Density and shortest interatomic distance of crystals that contain cobalt

The table below gives the density and shortest interatomic distance for 16 crystals that contain cobalt, all of them calculated with PBEsol in the unnamed plane-wave code.

```
crystal          structure  density (g/cm³)  shortest distance (Å)
CoBi             CsCl type            12.30                   2.86
TiCo             CsCl type             6.99                   2.55
CoSn                P6/mmm             9.00                   2.57
ZnCo3C               Pm-3m             8.44                   1.84
Co2Si                 Pnma             7.88                   2.27
MnCoGe            P6_3/mmc             8.82                   2.32
In2Co3S2              R-3m             7.37                   2.13
CoSn3                 Cmce             8.54                   2.67
CoGe                  C2/m             8.52                   2.35
HfCo7               P4/mmm            10.70                   2.37
CoBi3                 Pnma            11.30                   2.61
CoGe                 P2_13             9.17                   2.36
CoCuTe2               R-3m             8.50                   2.56
CoAs3                 Im-3             6.96                   2.31
CoSi                 P2_13             6.85                   2.30
LaCoO3    cubic perovskite             7.57                   1.89
```

Crystals with a higher density tend to have a larger shortest interatomic distance as well, although the trend is not strict. This does not hold for ZnCo3C and CoAs3. Although ZnCo3C has the higher density (8.44 g/cm³ against 6.96 g/cm³), its shortest interatomic distance (1.84 Å) is smaller than that of CoAs3 (2.31 Å). Although the density is almost equal for ZnCo3C (8.44 g/cm³) and CoSn3 (8.54 g/cm³), the shortest interatomic distance is 1.84 Å for the former and 2.67 Å for the latter. The calculated shortest interatomic distance is smallest for ZnCo3C, with 1.84 Å, and largest for CoBi, with 2.86 Å.